Here are density and lattice parameter a for 6 crystals of space group P3m1 that contain selenium. The calculations used BEEF-vdW and were carried out in VASP. The mean atomic mass is derived from the formula, not from the calculations.

| crystal | density (g/cm³) | mean atomic mass (u) | a (Å) |
|---|---|---|---|
| TaMo2Te4Se2 | 7.261 | 115.7 | 3.5336 |
| Cd2Pb2Te3Se | 5.548 | 137.6 | 4.7365 |
| ZnCd5Se6 | 5.173 | 91.8 | 4.3614 |
| Zn2Cd2Te3Se | 5.283 | 102.2 | 4.4719 |
| NbMo2Te4Se2 | 6.662 | 105.9 | 3.5377 |
| WMo2Te4Se2 | 7.421 | 116.0 | 3.4816 |

Where the lattice parameter a is larger, the density is usually lower. Cd2Pb2Te3Se and ZnCd5Se6 are one exception to this. The lattice parameter a of Cd2Pb2Te3Se is larger (4.7365 Å against 4.3614 Å). Its density is higher (5.548 g/cm³ against 5.173 g/cm³). The mean lattice parameter a is 4.5233 Å for the 3 crystals that contain cadmium. For the remaining crystals it is 3.5176 Å.